## Table of effective hole masses for crystals that contain germanium

I ran LDA calculations in PySCF for 16 crystals that contain germanium. The table gives their effective hole masses. The structures were not relaxed with the method used here. That step was done with rev-vdW-DF2. The mean atomic mass is simply taken from the composition.

| crystal | structure | hole mass (mₑ) | mean atomic mass (u) |
|---|---|---|---|
| Ge2SbAsS5 | P3m1 | 1.086 | 55.8 |
| GeSnSeS | P2_1/m | 0.262 | 75.6 |
| GeSb2Te2Se2 | R3m | 0.276 | 104.2 |
| Ge3SnTeSe3 | Pm | 0.325 | 87.6 |
| Ge3SnS4 | Pm | 0.414 | 58.1 |
| Ge3SnSe4 | Pm | 0.347 | 81.6 |
| GeBiSbTe4 | C2/m | 0.052 | 130.5 |
| Sc4GeTe7 | P-3m1 | 0.382 | 95.5 |
| Ge7SnTe3Se5 | Pm | 0.270 | 87.8 |
| Ge2SeS | P2_1/m | 0.442 | 64.1 |
| GeSnSeS | Pm | 0.323 | 75.6 |
| Ge2Sn2TeSe2S | Pm | 0.409 | 87.5 |
| Ge4SeS3 | Pm | 0.441 | 58.2 |
| Ge3SnO4 | Pm | 0.582 | 50.1 |
| Ge2TeS | R3m | 0.219 | 76.2 |
| Ge3SnSe2S2 | Pm | 0.393 | 69.8 |

Crystals with a larger effective hole mass mostly have a lower mean atomic mass. It is a tendency, not a strict rule. Against this, Sc4GeTe7 has a larger effective hole mass than GeSnSeS (P2_1/m) (0.382 mₑ against 0.262 mₑ). Its mean atomic mass, 95.5 u, is higher than that of GeSnSeS (P2_1/m), 75.6 u. The mean effective hole mass is 0.276 mₑ for the 7 crystals that contain tellurium. It is 0.477 mₑ for all others.